This entry recorded the outward shift of the neighbours, maximum shift of a host atom and defect formation energy of 14 point defects in crystals that contain antimony. All values were calculated at the r2SCAN level with the unnamed plane-wave code.

| crystal | crystal structure | defect | mean outward shift of neighbours (Å) | max. shift of a host atom (Å) | defect formation energy (eV) |
|---|---|---|---|---|---|
| SrCu2Sb2 | P4/nmm | Sr vacancy, cell of 29 atoms | 0.0 | 0.051 | 3.57 |
| Ga2In2SbAs3 | R3m | Ga-on-As antisite (next to 3 Ga and 1 In), cell of 32 atoms | −0.1 | 0.125 | 1.53 |
| Al6SbAs5 | P3m1 | As-on-Al antisite (site 4 of 6), cell of 48 atoms | 0.1 | 0.133 | 2.58 |
| Ga6InSb5As2 | R3m | Sb-on-As antisite (next to 1 Ga and 3 In), cell of 42 atoms | 0.1 | 0.144 | 0.53 |
| In4SbAs2P | P3m1 | As-on-Sb antisite, cell of 32 atoms | −0.1 | 0.163 | −0.46 |
| Cu2Sb | P4/nmm | Sb vacancy, cell of 23 atoms | 0.0 | 0.164 | 1.68 |
| In7Sb2As5 | Immm | Sb vacancy, cell of 27 atoms | 0.1 | 0.209 | 0.10 |
| AlGaSbP | Cm | P-on-Sb antisite, −1.5% biaxial strain in the (10-10) plane, cell of 36 atoms | −0.2 | 0.216 | −1.01 |
| GaIn2SbAs2 | P3m1 | Ga-on-Sb antisite (next to 3 Ga and 1 In), cell of 36 atoms | −0.2 | 0.243 | 1.34 |
| NiSbSe | P2_13 | Ni-on-Se antisite, cell of 24 atoms | −0.1 | 0.392 | 2.22 |
| GaIn2Sb3 | P3m1 | Sb vacancy (next to 1 Ga and 3 In), cell of 23 atoms | −0.2 | 0.418 | 2.42 |
| Ta2AgSb3 | P-4m2 | Sb vacancy (8-fold site), cell of 23 atoms | −0.2 | 0.423 | 2.78 |
| Ga2In2Sb3As | Cm | Ga vacancy (next to 4 Sb), cell of 31 atoms | −0.3 | 0.450 | 2.45 |
| Ga4SbAsP2 | I-4 | As vacancy, cell of 39 atoms | −0.2 | 0.713 | 3.82 |

A larger maximum shift of a host atom mostly went together with a smaller outward shift of the neighbours. The tendency did not hold for the Sb vacancy in In7Sb2As5 and the Ga-on-As antisite in Ga2In2SbAs3. With a larger maximum shift of a host atom (0.209 Å against 0.125 Å), the Sb vacancy in In7Sb2As5 nevertheless had the larger outward shift of the neighbours of the two (0.1 Å against −0.1 Å). The tendency did not hold for the Sb-on-As antisite in Ga6InSb5As2 and the Sr vacancy in SrCu2Sb2 either. Of the two, the Sb-on-As antisite in Ga6InSb5As2 had the larger maximum shift of a host atom (0.144 Å, against 0.051 Å for the Sr vacancy in SrCu2Sb2), and yet the outward shift of the neighbours of the Sb-on-As antisite in Ga6InSb5As2, 0.1 Å, was larger than the 0.0 Å of the Sr vacancy in SrCu2Sb2. The As vacancy in Ga4SbAsP2 showed the largest maximum shift of a host atom in the table (0.713 Å), while the smallest maximum shift of a host atom, 0.051 Å, was found for the Sr vacancy in SrCu2Sb2. The defects were taken as neutral, and their energies were given for atoms exchanged with the pure elements.